Density of states near the Fermi level and substitution energy of arsenic-doped crystals

The table below lists the density of states near the Fermi level and substitution energy of 10 arsenic-doped crystals, all calculated with r2SCAN in the unnamed plane-wave code.

\begin{tabular}{lrrrr}
\hline
crystal & crystal structure & defect & DOS within 0.4 eV of the Fermi level (states/eV per atom) & substitution energy (eV) \\
\hline
Sc2BiP & P6\_3/mmc & As-doped, cell of 32 atoms & 0.372 & -1.23 \\
La4BiSb & I4mm & As-doped, cell of 30 atoms & 1.072 & -0.15 \\
RuO2 & P4\_2/mnm & As-doped, cell of 24 atoms & 0.544 & 0.06 \\
Re3SnTe4S4 & R3m & As-doped, cell of 48 atoms & 0.398 & 0.95 \\
TaAl3 & I4/mmm & As-doped, cell of 36 atoms & 0.238 & 1.42 \\
WN & WC type & As-doped, cell of 36 atoms & 0.461 & 2.18 \\
Ti6C5N & C2/m & As-doped, cell of 36 atoms & 0.213 & 2.82 \\
CdO & rock salt & As-doped, cell of 32 atoms & 0.229 & 4.83 \\
TaN & WC type & As-doped, cell of 36 atoms & 0.044 & 5.29 \\
MgCu2O3 & Pmmn & As-doped, cell of 48 atoms & 0.350 & 5.77 \\
\hline
\end{tabular}

There is a tendency here: the higher the density of states near the Fermi level, the lower the substitution energy. It does not hold for every pair. Compared with As-doped Ti6C5N, As-doped MgCu2O3 has the higher density of states near the Fermi level (0.350 states/eV per atom against 0.213 states/eV per atom), yet its substitution energy of 5.77 eV is higher than the 2.82 eV of As-doped Ti6C5N. The density of states near the Fermi level ranges from 0.044 states/eV per atom for As-doped TaN up to 1.072 states/eV per atom for As-doped La4BiSb.

Here the defects carry no charge, and atoms are taken from or given to the pure elements.